## Calculated values of maximum atomic spin moment, distance to the site's neighbours and change in volume per atom for point defects in crystals that contain oxygen

For 7 point defects in crystals that contain oxygen, the table gives the maximum atomic spin moment, distance to the site's neighbours and change in volume per atom. The values come from calculations with PBEsol, carried out in GPAW 26.7.0.

```
crystal   crystal structure                                                             defect  max. spin moment of an atom (μB)  mean distance to neighbours (Å)  change in volume (%)
Zn2Sn3O8             P6_3mc                                          P-doped, cell of 26 atoms                             0.220                           2.5208                   2.6
ZrO2                   Ccce  Nb-doped, +2% biaxial strain in the (110) plane, cell of 24 atoms                             0.694                           2.0052                  -0.4
Ta2O5                  Pbam                                         Zr-doped, cell of 28 atoms                             0.091                           2.0199                   5.6
HfSiO4                F-43m                                          B-doped, cell of 24 atoms                             0.123                           1.4611                  -3.9
W3MoO12                  P4                                          N-doped, cell of 32 atoms                             0.215                           1.7947                   0.6
GeO2                   Pbcn                                                           12.5% Ag                             0.359                           2.0373                   3.1
ZnO                P4_2/mnm                                                           6.25% Cu                             0.555                           1.9893                   0.0
```

Crystals with a larger distance to the site's neighbours tend to have a larger change in volume per atom as well. Compare P-doped Zn2Sn3O8 with Zr-doped Ta2O5. The distance to the site's neighbours is 2.5208 Å for P-doped Zn2Sn3O8 and 2.0199 Å for Zr-doped Ta2O5. The change in volume per atom, however, is 2.6 % for P-doped Zn2Sn3O8 and 5.6 % for Zr-doped Ta2O5, so it is smaller for P-doped Zn2Sn3O8. At 5.6 %, the change in volume per atom of Zr-doped Ta2O5 is the largest in the table. At the other end stands B-doped HfSiO4, with -3.9 %.